Below you'll find volume per atom and density of 12 crystals of two elements, as calculated with r2SCAN in the unnamed plane-wave code. Keep in mind that the mean atomic mass is simply worked out from the formula.

| crystal | volume per atom (Å³) | density (g/cm³) | mean atomic mass (u) |
|---|---|---|---|
| MoSe (zinc blende) | 27.0 | 5.4 | 87.5 |
| AlN (zinc blende) | 10.4 | 3.3 | 20.5 |
| Mo3Si (Cu3Au type) | 14.8 | 8.8 | 79.0 |
| MoP (WC type) | 14.4 | 7.3 | 63.5 |
| Ti3Se (Cu3Au type) | 15.7 | 5.9 | 55.6 |
| TlW2 (cubic Laves) | 18.8 | 16.8 | 190.7 |
| Si3Ge (Cu3Au type) | 15.5 | 4.2 | 39.2 |
| PbS (Cmcm) | 26.7 | 7.4 | 119.6 |
| Ta3Si (Fm-3m) | 16.6 | 14.3 | 142.7 |
| NaH (NiAs type) | 13.9 | 1.4 | 12.0 |
| GaN (Fmm2) | 14.0 | 5.0 | 41.9 |
| NbAs (I4_1md) | 17.6 | 7.9 | 83.9 |

Of all entries, TlW2 shows the highest density, 16.8 g/cm³, and NaH the lowest, 1.4 g/cm³. Crystals with a higher density mostly have a higher mean atomic mass as well, though not in every case. Mo3Si goes against this: its density is higher than that of MoSe (8.8 g/cm³ against 5.4 g/cm³), yet its mean atomic mass is lower, 79.0 u against 87.5 u. With 27.0 Å³ per atom against 14.8 Å³, the atoms of MoSe are spread out more than those of Mo3Si. That explains why MoSe is the less dense crystal even though its atoms are heavier.